Below are calculated values of mean nearest-neighbour distance and density of states near the Fermi level for 6 films with (10-10) faces that contain ruthenium. All calculations used PBEsol in Quantum ESPRESSO.

```
crystal             crystal structure    film  mean nearest-neighbour distance (Å)  DOS within 0.2 eV of the Fermi level (states/eV per atom)
Al6Co2NiRu3(10-10)              P-3m1  10.7 Å                               2.4674                                                      0.591
NiRu(10-10)                      R-3m   5.2 Å                               2.4675                                                      1.894
RuRe(10-10)                      R-3m   3.9 Å                               2.4962                                                      1.320
TiNb3Al2Ru6(10-10)              P-3m1   7.5 Å                               2.5363                                                      0.692
ZrRuAs(10-10)                   P-62m  17.0 Å                               2.5763                                                      0.680
Ru(10-10)                         hcp  18.6 Å                               2.6156                                                      1.040
```

The density of states near the Fermi level does not follow the mean nearest-neighbour distance in any clear way here. The mean nearest-neighbour distance of Al6Co2NiRu3(10-10), 2.4674 Å, is close to that of NiRu(10-10), 2.4675 Å. Their densities of states near the Fermi level differ clearly: 0.591 states/eV per atom against 1.894 states/eV per atom. Of all entries, NiRu(10-10) has the highest density of states near the Fermi level (1.894 states/eV per atom). The lowest belongs to Al6Co2NiRu3(10-10) (0.591 states/eV per atom).